**How crystals of space group Im-3m that contain cobalt compare in lattice parameter a and transverse speed of sound**

This table gathers 9 crystals of space group Im-3m that contain cobalt and gives the lattice parameter a and transverse speed of sound of each, as MACE-MPA-0 predicts them in MACE 0.3.16.

```
crystal    a (Å)  transverse speed of sound (km/s)
Fe4Co3Ni   5.716                             3.285
Ta4Co7Ge6  7.706                             2.978
Ti4Co7Si6  7.452                             4.308
Ti4Al6Co7  7.705                             3.171
CoW7       6.290                             2.575
Ga4CoIr3   6.047                             1.892
Ti3AlCo4   5.883                             3.027
Al5Co3     5.832                             3.633
Ga4Co      5.527                             2.662
```

We find no obvious pattern linking the transverse speed of sound to the lattice parameter a across the table. On average, the lattice parameter a comes to 7.013 Å for the 3 crystals that contain titanium and to 6.186 Å for the rest.